Results for crystals that contain titanium: phonon-limited resistivity at 300 K and Fermi velocity

I ran r2SCAN calculations in the unnamed plane-wave code for 16 crystals that contain titanium, and the table gives their phonon-limited resistivity at 300 K and Fermi velocity.

| crystal | structure | resistivity from phonons at 300 K (μΩ cm) | mean Fermi velocity (×10⁵ m/s) |
|---|---|---|---|
| TiAlCuW | F-43m | 73 | 2.14 |
| TiMoC2 | P-3m1 | 70 | 3.51 |
| TiAlCuIr | F-43m | 63 | 2.98 |
| TiNbAlW | P4mm | 56 | 2.76 |
| TiS | NiAs type | 52 | 2.71 |
| TiNbC2 | P-3m1 | 50 | 5.22 |
| TiAl | WC type | 45 | 3.14 |
| TiAl | NiAs type | 35 | 3.24 |
| TiTaC2 | R3m | 21 | 5.24 |
| Ti2CuMo | Heusler | 17 | 3.74 |
| TiTaAl2 | I4/mmm | 16 | 4.79 |
| TiTaC2 | R-3m | 16 | 7.14 |
| TiNbMo2 | F-43m | 13 | 5.25 |
| TiAl2Ni | P4/mmm | 13 | 4.17 |
| TiTaRe2 | P4mm | 10 | 5.55 |
| TiMo3 | Immm | 9 | 5.07 |

The Fermi velocity and the phonon-limited resistivity at 300 K tend to move in opposite directions in this set. An exception to this is TiTaC2 (R-3m). Its Fermi velocity (7.14 ×10⁵ m/s) is higher than that of TiMo3 (5.07 ×10⁵ m/s), yet its phonon-limited resistivity at 300 K (16 μΩ cm) is higher than the 9 μΩ cm of TiMo3. The calculations here do not establish that each crystal can be made. A few of them exist only on paper.